# Table of mean nearest-neighbour distance and lattice parameter c for crystals of the NiAs type

The table below lists the mean nearest-neighbour distance and lattice parameter c of 8 crystals of the NiAs type, calculated with MACE-MPA-0 in MACE. Note on the mean atomic mass: it follows from the composition and is not an output of the calculations.

```
crystal,mean nearest-neighbour distance (Å),c (Å),mean atomic mass (u)
InBi,3.170,7.619,162
NbRu,2.635,5.518,97
NiSn,2.601,5.136,89
MoAs,2.546,6.705,85
MnPd,2.711,8.562,81
NiGe,2.443,4.978,66
SrO,2.599,6.268,52
NiSi,2.347,4.860,43
```

The largest mean nearest-neighbour distance in the table belongs to InBi, at 3.170 Å, and the smallest to NiSi, at 2.347 Å. Sorting the table by mean nearest-neighbour distance shows the mean atomic mass generally increasing as well, with some exceptions. Compare MnPd with NiSn: the former has the larger mean nearest-neighbour distance, at 2.711 Å against 2.601 Å, but its mean atomic mass of 81 u is lower than the 89 u of NiSn. The mean nearest-neighbour distance increases at each step along NiSi 2.347 Å, NiGe 2.443 Å, NiSn 2.601 Å, in which a single element is replaced by the next one down its group.